**Calculated volume per atom, effective hole mass and transverse speed of sound for crystals of 5 elements**

Calculations with PBEsol in the unnamed plane-wave code were carried out for 17 crystals of 5 elements, and the resulting volume per atom, effective hole mass and transverse speed of sound are collected in the table.

| crystal | structure | volume per atom (Å³) | hole mass (mₑ) | transverse speed of sound (km/s) |
|---|---|---|---|---|
| La2HSeSF | P-6m2 | 18.94 | 1.686 | 2.903 |
| CdCuAgSiS4 | I-4 | 20.00 | 0.443 | 2.286 |
| Sc3Al3In5BN12 | P31m | 12.84 | 0.770 | 3.457 |
| BaTaAlPbO6 | F-43m | 12.25 | 0.842 | 3.393 |
| Mg2GeSnAs2P2 | C2 | 24.64 | 0.223 | 2.584 |
| ZnAlGaSiAs4 | I-4 | 22.02 | 0.172 | 3.038 |
| AlGa4InAs3P3 | P1 | 22.22 | 0.144 | 3.048 |
| MgZnCd2TeS3 | Pm | 24.91 | 0.314 | 2.011 |
| Al3GaGeSb2Te | Cm | 27.79 | 0.165 | 2.556 |
| BaSrCa2Sb2O | Imm2 | 28.86 | 0.207 | 2.306 |
| MgZnCd2TeSe3 | P1 | 27.51 | 0.239 | 1.820 |
| Al5InSbAs4P | Cm | 24.12 | 0.238 | 2.947 |
| AlGaIn2As3P | Cm | 24.63 | 0.093 | 2.656 |
| Al2Ga3InAs4N2 | Cm | 18.74 | 0.503 | 3.036 |
| HfSiGeSnO8 | Imm2 | 10.46 | 1.569 | 4.081 |
| NaCdAgSiS4 | I-4 | 22.59 | 1.183 | 2.022 |
| Cd2SiGeAsP3 | P1 | 22.16 | 0.188 | 2.804 |

Volume per atom and transverse speed of sound run roughly against each other: the crystals with a larger volume per atom mostly have a lower transverse speed of sound. A counterexample is given by Al5InSbAs4P and CdCuAgSiS4. Although Al5InSbAs4P has the larger volume per atom (24.12 Å³ against 20.00 Å³), a higher transverse speed of sound is obtained for it (2.947 km/s against 2.286 km/s). The highest transverse speed of sound in the table is found for HfSiGeSnO8 (4.081 km/s), and the lowest transverse speed of sound for MgZnCd2TeSe3 (1.820 km/s). Although the volume per atom is nearly equal for AlGa4InAs3P3 (22.22 Å³) and NaCdAgSiS4 (22.59 Å³), their transverse speed of sound differs clearly: 3.048 km/s against 2.022 km/s.